### A table of Fermi velocity and density of states near the Fermi level for crystals that contain zirconium

The values in the following table, the Fermi velocity and density of states near the Fermi level of 16 crystals that contain zirconium, were obtained from PBE calculations in FLEUR. All structures had been relaxed with PBEsol before the properties were calculated with a different method. The mean atomic mass in the table is not a result of the calculations but follows directly from the formula.

| crystal | structure | mean Fermi velocity (×10⁵ m/s) | DOS within 0.2 eV of the Fermi level (states/eV per atom) | mean atomic mass (u) |
|---|---|---|---|---|
| ZrGe | rock salt | 4.7 | 0.247 | 81.93 |
| ZrN | rock salt | 10.3 | 0.328 | 52.62 |
| ZrTiN2 | P-3m1 | 3.7 | 0.419 | 41.78 |
| ZrWN2 | P4/mmm | 6.2 | 0.504 | 75.77 |
| ZrTiGe2 | P2/m | 3.5 | 0.505 | 71.09 |
| ZrCrCN | R3m | 3.1 | 0.541 | 42.31 |
| ZrAu2 | I4/mmm | 2.4 | 0.544 | 161.72 |
| ZrS | P4/nmm | 5.7 | 0.591 | 61.64 |
| ZrMoGe2 | R-3m | 3.1 | 0.668 | 83.11 |
| MgZrInRu | F-43m | 3.8 | 0.699 | 82.85 |
| ZrCu2Pd | P4/mmm | 3.6 | 0.794 | 81.18 |
| LuZrHf2 | P-6m2 | 2.8 | 0.860 | 155.79 |
| ZrCu | Cmcm | 2.5 | 0.921 | 77.39 |
| ZrTi2 | P6/mmm | 2.5 | 1.076 | 62.32 |
| ScZrCu2 | P4/mmm | 2.7 | 1.094 | 65.82 |
| ZrCl2 | fluorite | 1.6 | 1.720 | 54.04 |

On the whole, the Fermi velocity is lower where the density of states near the Fermi level is higher, although the rule is not strict. Not every pair fits, however. Compared with ZrCrCN, MgZrInRu has the higher density of states near the Fermi level, 0.699 states/eV per atom against 0.541 states/eV per atom, and still its Fermi velocity of 3.8 ×10⁵ m/s is higher than the 3.1 ×10⁵ m/s of ZrCrCN.

The comparison of ZrCu2Pd and ZrAu2 gives one more exception, because ZrCu2Pd has the higher density of states near the Fermi level (0.794 states/eV per atom against 0.544 states/eV per atom) and still a Fermi velocity that is higher, namely 3.6 ×10⁵ m/s for ZrCu2Pd compared with 2.4 ×10⁵ m/s for ZrAu2. The highest Fermi velocity belongs to ZrN (10.3 ×10⁵ m/s) and the lowest to ZrCl2 (1.6 ×10⁵ m/s). Among the crystals, 4 contain nitrogen. Their Fermi velocity averages 5.8 ×10⁵ m/s, while that of the others averages 3.2 ×10⁵ m/s.